A table of minimum direct gap, electron affinity and ionisation energy for films that contain silver

In this example, VASP and PBE+D3(BJ) were used to calculate the minimum direct gap, electron affinity and ionisation energy for 8 films that contain silver, and the results are collected in the table below. The structures used here were relaxed beforehand with a different method, PBEsol.

| crystal | crystal structure | film | minimum direct gap (eV) | electron affinity (eV) | ionisation energy (eV) |
|---|---|---|---|---|---|
| KAgSiO3(001) | C2/c | 10.0 Å | 2.4 | 1.73 | 3.902 |
| LaAgO2(11-20) | R-3m | 3.8 Å | 3.0 | 1.85 | 4.624 |
| Na3Ag2Cl5(010) | Immm | 11.0 Å | 2.2 | 2.98 | 5.136 |
| AgBiO2(010) | C2/m | 8.8 Å | 1.2 | 3.30 | 4.543 |
| AgAsPI(110) | Pmm2 | 5.5 Å | 0.4 | 4.38 | 4.750 |
| Na3Ag2I5(110) | – | 11 Å, Ag at the surface | 1.8 | 4.41 | 6.216 |
| InAgSe2(100) | P4/nmm | 7.9 Å | 0.4 | 4.48 | 4.640 |
| Ag2O(111) | Pn-3m | 5.4 Å | 0.7 | 4.57 | 5.300 |

Next, compare minimum direct gap and electron affinity. In this table, a larger minimum direct gap usually goes along with a smaller electron affinity. Looking closely, Ag2O(111) and AgAsPI(110) do not fit the pattern. The minimum direct gap is 0.7 eV for Ag2O(111) and 0.4 eV for AgAsPI(110), while the electron affinity is 4.57 eV for Ag2O(111) and 4.38 eV for AgAsPI(110), so the electron affinity of Ag2O(111) is larger.